Using optB88-vdW in VASP, I worked out the mean nearest-neighbour distance and density for 9 crystals that contain gallium, and these calculated values make up the table below. Whether each of these crystals can be made is not something this type of calculation can show, and some of them exist only on paper.

| crystal | mean nearest-neighbour distance (Å) | density (g/cm³) |
|---|---|---|
| AlGaCu2O4 (P-3m1) | 1.90 | 5.58 |
| AlGaW2S8 (Cm) | 2.34 | 5.26 |
| Ga4TeSeS2 (P3m1) | 2.46 | 4.55 |
| Li4AlGaRh2 (P-4m2) | 2.57 | 5.13 |
| GaTe (Cm) | 2.58 | 5.23 |
| ZnGa2Pt (P-3m1) | 2.59 | 9.17 |
| GaAlSb2 (P-4m2) | 2.69 | 4.71 |
| GaAgTe2 (I-42d) | 2.70 | 5.73 |
| Li6GaCu (P-6m2) | 2.72 | 2.28 |

Knowing the density of a crystal in this table does not say much about its mean nearest-neighbour distance.